Crystals of space group R3m that contain nitrogen and their effective electron mass, shear modulus, bulk modulus and band gap

The table below lists effective electron mass, shear modulus, bulk modulus and band gap for 6 crystals of space group R3m that contain nitrogen, all calculated with PBE in Quantum ESPRESSO.

| crystal | electron mass (mₑ) | shear modulus (GPa) | bulk modulus (GPa) | band gap (eV) |
|---|---|---|---|---|
| Li7AgAuN3 | 0.213 | 37.5 | 64.5 | 0.409 |
| ScInN2 | 0.198 | 46.8 | 127.8 | 1.200 |
| ZnSiN2 | 0.209 | 90.1 | 167.6 | 0.627 |
| Y2ScAlN4 | 0.256 | 101.8 | 179.0 | 0.302 |
| Sc2AlGaN4 | 0.393 | 127.6 | 206.4 | 0.763 |
| B2PN | 0.408 | 182.5 | 213.0 | 0.345 |

The effective electron mass ranges from 0.198 mₑ for ScInN2 to 0.408 mₑ for B2PN. The effective electron mass and the bulk modulus mostly rise together in this table. Against the trend, Li7AgAuN3 combines a larger effective electron mass than ScInN2 (0.213 mₑ versus 0.198 mₑ) with a lower bulk modulus (64.5 GPa versus 127.8 GPa).